Table of point defects in crystals that contain tungsten with their substitution energy and maximum atomic spin moment

For 12 point defects in crystals that contain tungsten, the table gives the substitution energy and maximum atomic spin moment that PBEsol calculations in VASP 6.6.1 yield.

```
crystal   crystal structure                      defect  substitution energy (eV)  max. spin moment of an atom (μB)
Ba2CoWO6              Fm-3m  Mg-doped, cell of 40 atoms                     −4.48                               2.6
WSnO4                 P2_13  Al-doped, cell of 24 atoms                     −0.50                               0.2
Sr2NiWO6               I4/m  Fe-doped, cell of 40 atoms                     −0.38                               1.6
ReW6                   C2/m  Mn-doped, cell of 28 atoms                      0.05                               2.5
Al5CoW2              P4/mmm  Ga-doped, cell of 32 atoms                      0.21                               1.3
HfWN2                 P-6m2  Cr-doped, cell of 36 atoms                      0.35                               0.7
W                       bcc  Fe-doped, cell of 32 atoms                      0.78                               2.2
TaW5Mo2                  Pm  Fe-doped, cell of 32 atoms                      0.89                               2.1
NbWC                   P3m1  Fe-doped, cell of 27 atoms                      0.98                               1.2
WSi2                 I4/mmm  Gd-doped, cell of 27 atoms                      2.40                               6.8
WMoO6                  P4cc   N-doped, cell of 32 atoms                      4.78                               0.4
WPbO4                I4_1/a   P-doped, cell of 24 atoms                      5.61                               0.3
```

The maximum atomic spin moment ranges from 0.2 μB for Al-doped WSnO4 to 6.8 μB for Gd-doped WSi2. Knowing the substitution energy of a crystal in this table tells us little about its maximum atomic spin moment. All defects here carry no charge, and their energies assume that atoms are exchanged with the pure elements.